Calculations with TASK in GPAW 26.7.0 gave the band gap and effective hole mass of 8 crystals that contain mercury, which are listed in the table. The calculations used structures relaxed beforehand with PBEsol.

```json
[
  {"crystal": "ZnHgS2", "structure": "P3m1", "band gap (eV)": 1.680, "hole mass (mₑ)": 0.452},
  {"crystal": "Mg5Cd2Hg3TeSeS8", "structure": "Pm", "band gap (eV)": 1.542, "hole mass (mₑ)": 0.476},
  {"crystal": "Cd2HgSeS2", "structure": "Imm2", "band gap (eV)": 1.534, "hole mass (mₑ)": 0.341},
  {"crystal": "ZnHgSe2", "structure": "P3m1", "band gap (eV)": 1.011, "hole mass (mₑ)": 0.259},
  {"crystal": "Ag2HgSiTe3S", "structure": "Cm", "band gap (eV)": 1.000, "hole mass (mₑ)": 0.267},
  {"crystal": "Au2HgSiTe3S", "structure": "Cm", "band gap (eV)": 0.621, "hole mass (mₑ)": 0.193},
  {"crystal": "Cu2HgSiTe3S", "structure": "Cm", "band gap (eV)": 0.484, "hole mass (mₑ)": 0.242},
  {"crystal": "CdHg2Te2S", "structure": "Imm2", "band gap (eV)": 0.481, "hole mass (mₑ)": 0.126}
]
```

The effective hole mass mostly rose with the band gap across the table. Against this, ZnHgS2 had a larger band gap than Mg5Cd2Hg3TeSeS8 (1.680 eV and 1.542 eV), while its effective hole mass was smaller (0.452 mₑ and 0.476 mₑ).

Averaged over the 5 crystals that contain tellurium, the band gap was 0.826 eV, against 1.408 eV for the rest. Down one group of the periodic table, the band gap changed without a steady trend: Cu2HgSiTe3S 0.484 eV, Ag2HgSiTe3S 1.000 eV, Au2HgSiTe3S 0.621 eV.